# Tabulated mean nearest-neighbour distance and band gap of sheets that contain tellurium

The table below lists the mean nearest-neighbour distance and band gap of 8 sheets that contain tellurium, as calculated with PBEsol in VASP.

```
crystal         mean nearest-neighbour distance (Å)  band gap (eV)
Mn4TeSe3                                     2.3647          0.000
Ga6TeSe2S3                                   2.4148          1.887
WTeSe6                                       2.4662          0.000
HfPt3Te5S3                                   2.5233          0.000
Al3GaIn2Te3Se6                               2.5240          0.658
W4Te3Se5                                     2.5707          1.445
TiMoTe4                                      2.7303          0.000
GePb3TeSe2S                                  2.7349          0.922
```

Comparing mean nearest-neighbour distance with band gap across the table does not reveal a consistent trend. A close match in mean nearest-neighbour distance does not imply a close match in band gap. The mean nearest-neighbour distance of TiMoTe4 is 2.7303 Å and that of GePb3TeSe2S is 2.7349 Å, while the corresponding band gaps are 0.000 eV and 0.922 eV.